This table reports calculated surface energy, work function and density of states near the Fermi level for 8 films that contain nickel. The calculations used PBEsol in Quantum ESPRESSO.

```
crystal         crystal structure    film  surface energy (J/m²)  work function (eV)  DOS within 0.2 eV of the Fermi level (states/eV per atom)
Ni3S2(0001)                   R32   9.3 Å                  1.556               5.332                                                        0.9
Al3NiCu(11-20)               P3m1   8.1 Å                  1.558               4.709                                                        0.3
NiCu3(111)             Cu3Au type   8.2 Å                  1.838               4.997                                                        0.5
NiSi(010)                    Pmmn   8.2 Å                  1.913               4.936                                                        0.3
NiGe(100)                    Pnma  10.7 Å                  2.043               4.724                                                        0.4
NiRu3(110)                   Pmmm   4.3 Å                  2.477               5.215                                                        1.2
CoNi(11-20)                  R-3m   4.9 Å                  2.803               4.537                                                        1.4
FeNi(100)                  P4/nmm   4.9 Å                  2.849               4.450                                                        1.4
```

In most cases, the surface energy is higher where the density of states near the Fermi level is higher. Comparing Ni3S2(0001) with NiSi(010) gives a counterexample. The density of states near the Fermi level of Ni3S2(0001) (0.9 states/eV per atom) exceeds that of NiSi(010) (0.3 states/eV per atom), while the surface energy of Ni3S2(0001) (1.556 J/m²) is lower than that of NiSi(010) (1.913 J/m²).